### Calculated effective electron mass and band gap for crystals that contain cadmium

Using VASP 6.6.1 with mBJ, I calculated the effective electron mass and band gap of 10 crystals that contain cadmium, as listed below. The structures were not relaxed in these runs, as that had already been done with r2SCAN. The mean atomic mass was derived from the formula rather than from the runs.

\begin{tabular}{lrrrr}
\hline
crystal & structure & electron mass (mₑ) & mean atomic mass (u) & band gap (eV) \\
\hline
InCdSbS & R3m & 0.130 & 95 & 0.611 \\
CdSe3C & R-3c & 0.448 & 72 & 0.980 \\
Zn3CdTe2Se2 & Pm & 0.168 & 90 & 1.829 \\
ZnCd2HgS4 & Pm & 0.222 & 77 & 1.950 \\
Zn2CdO3 & R3 & 0.303 & 49 & 1.966 \\
Ga2CdSe4 & I-4 & 0.222 & 81 & 2.553 \\
Mg4Cd3O7 & Imm2 & 0.404 & 39 & 2.977 \\
HfCd4SiO8 & P2/m & 0.336 & 56 & 3.030 \\
Al3GaCd2S8 & C2 & 0.324 & 45 & 3.801 \\
CdCO3 & Pnma & 0.713 & 34 & 5.553 \\
\hline
\end{tabular}

Crystals with a larger effective electron mass mostly had a lower mean atomic mass. CdSe3C and Al3GaCd2S8 did not fit this. The effective electron mass of CdSe3C was larger (0.448 mₑ against 0.324 mₑ), but its mean atomic mass was higher, 72 u against 45 u. For the 4 crystals that contain oxygen, the effective electron mass averaged 0.439 mₑ, compared with 0.252 mₑ for the remaining ones.